**Results for films with (100) faces: band gap, electron affinity and ionisation energy**

We report the band gap, electron affinity and ionisation energy of 9 films with (100) faces. All values were computed with LDA in GPAW.

```
crystal,crystal structure,film,band gap (eV),electron affinity (eV),ionisation energy (eV)
HfTiO4(100),I-4m2,5.8 Å,2.56,4.360,6.922
HfGeO4(100),Cmmm,6.5 Å,1.80,6.560,8.360
InHO2(100),Pmn2_1,6.5 Å,1.87,5.160,7.031
Bi2Se3(100),Pnma,5.8 Å,0.87,4.715,5.582
ScIn3Te4(100),I-42m,4.1 Å,0.64,4.560,5.197
HfSnO4(100),Cmmm,13.4 Å,1.60,6.214,7.814
RbGaF4(100),I-4m2,14.8 Å,4.63,4.194,8.826
Li2LuCl5(100),I4/m,8.1 Å,3.43,4.252,7.684
GaTlSe2(100),I4/mcm,3.9 Å,0.90,4.795,5.699
```

Crystals with a higher ionisation energy tend to have a larger band gap. The trend is not strict. HfSnO4(100) and HfTiO4(100) run against this trend. HfSnO4(100) has the higher ionisation energy (7.814 eV against 6.922 eV). Yet its band gap is smaller (1.60 eV against 2.56 eV).